Table of maximum gap near the Fermi level, distance to the site's neighbours and substitution energy for sulfur-doped crystals

This table collects calculated maximum gap near the Fermi level, distance to the site's neighbours and substitution energy for 8 sulfur-doped crystals, obtained with LDA in VASP.

```
crystal	crystal structure	defect	max. gap near the Fermi level (eV)	mean distance to neighbours (Å)	substitution energy (eV)
AlN	wurtzite	S-doped, cell of 36 atoms	4.0	2.2435	4.8
MgZn4CdO6	P3m1	S-doped, cell of 36 atoms	0.6	2.2693	2.5
Mg2SiGeN4	Pc	S-doped, cell of 32 atoms	2.6	2.3345	3.4
ScAlInN3	P3m1	S-doped, cell of 24 atoms	1.5	2.3467	2.5
Al5AsP4	R3m	S-doped, cell of 40 atoms	1.3	2.4129	-0.4
Al2AsP	R3m	S-doped, +1.5% biaxial strain in the (0001) plane, cell of 28 atoms	1.2	2.4391	-0.2
Ga2InAsP2	P3m1	S-doped, cell of 24 atoms	0.4	2.4781	0.1
ZrAsBr	–	S-doped, sheet, cell of 36 atoms	1.3	2.5389	0.9
```

The substitution energy tends to fall as the distance to the site's neighbours rises across the table. S-doped ZrAsBr and S-doped Al5AsP4 are one exception to this tendency: S-doped ZrAsBr has the larger distance to the site's neighbours (2.5389 Å against 2.4129 Å), yet its substitution energy is higher (0.9 eV against -0.4 eV). The mean distance to the site's neighbours is 2.4672 Å for the 4 crystals that contain arsenic and 2.2985 Å for the others. S-doped ZrAsBr has the largest distance to the site's neighbours in the set, 2.5389 Å, while S-doped AlN has the smallest distance to the site's neighbours, 2.2435 Å. Defect energies are computed for neutral defects. The atoms involved are exchanged with the pure elements.